# A table of calculated mean nearest-neighbour distance, Poisson's ratio and shear modulus for crystals of space group P4/mmm that contain oxygen

The table lists the mean nearest-neighbour distance, Poisson's ratio and shear modulus of 19 crystals of space group P4/mmm that contain oxygen, calculated with MACE-MPA-0 in MACE.

| crystal | mean nearest-neighbour distance (Å) | Poisson's ratio | shear modulus (GPa) |
|---|---|---|---|
| BaNb2SnO6 | 2.23 | 0.3714 | 49.2 |
| Cd2SO | 2.56 | 0.3498 | 34.9 |
| BaSr2Ru3O9 | 2.16 | 0.3425 | 58.7 |
| CuPbO2 | 2.16 | 0.3396 | 37.2 |
| CaRuSO2 | 2.23 | 0.3357 | 30.8 |
| LuBi2ClO4 | 2.40 | 0.3040 | 30.9 |
| TiCdTeO2 | 2.28 | 0.2945 | 44.4 |
| Sr2HfRuO6 | 2.19 | 0.2933 | 78.3 |
| TiPbSeO2 | 2.29 | 0.2828 | 50.3 |
| KSrNb2O6 | 2.20 | 0.2775 | 84.7 |
| LaScAl2O6 | 2.00 | 0.2770 | 104.3 |
| EuTiSO2 | 2.23 | 0.2766 | 71.3 |
| RbHf2GaO6 | 2.08 | 0.2698 | 75.5 |
| WMoO6 | 1.93 | 0.2659 | 111.2 |
| SrCuO2 | 2.14 | 0.2600 | 62.5 |
| Sr2ScTaO6 | 2.15 | 0.2578 | 88.3 |
| Ba2CaSn3O9 | 2.23 | 0.2567 | 80.8 |
| WMoTe2O12 | 1.92 | 0.2359 | 110.7 |
| AlFeBi2O6 | 2.07 | 0.2299 | 88.6 |

The shear modulus tended to fall as the mean nearest-neighbour distance rose. One deviation concerned KSrNb2O6 and SrCuO2. Although KSrNb2O6 had the larger mean nearest-neighbour distance, with 2.20 Å against 2.14 Å, its shear modulus (84.7 GPa) was higher than that of SrCuO2 (62.5 GPa). EuTiSO2 and CuPbO2 also departed from the trend. Although the mean nearest-neighbour distance of EuTiSO2 (2.23 Å) was larger than that of CuPbO2 (2.16 Å), the shear modulus of EuTiSO2 was higher, at 71.3 GPa compared with 37.2 GPa. Despite a similar mean nearest-neighbour distance, 2.16 Å for CuPbO2 and 2.15 Å for Sr2ScTaO6, their shear modulus differed markedly, at 37.2 GPa and 88.3 GPa. The shear modulus ranged from 30.8 GPa for CaRuSO2 to 111.2 GPa for WMoO6.